# Crystals of space group Ibam, band gaps

Listed below are the band gaps of 7 crystals of space group Ibam, as calculated with r2SCAN in VASP 6.6.1. The crystal structures had been relaxed with PBE before these calculations. Keep in mind that the mean atomic mass comes from the chemical formula, not from the calculations.

```
crystal	mean atomic mass (u)	band gap (eV)
ZnSiO3	28.3	3.9
Ba2SI2	112.1	3.0
ZnGeO3	37.2	2.9
Rb2MnS2	58.0	2.0
Rb2MnTe2	96.2	1.8
Ba2ZnBi2	151.6	0.4
Ca2ZnBi2	112.7	0.0
```

The band gap is largest for ZnSiO3 (3.9 eV) and smallest for Ca2ZnBi2 (0.0 eV). Crystals with a larger band gap mostly have a lower mean atomic mass. Ba2SI2 and Rb2MnS2 go against this tendency. With a band gap of 3.0 eV, Ba2SI2 is above Rb2MnS2 (2.0 eV), while the mean atomic mass of Ba2SI2, 112.1 u, is higher than that of Rb2MnS2, 58.0 u.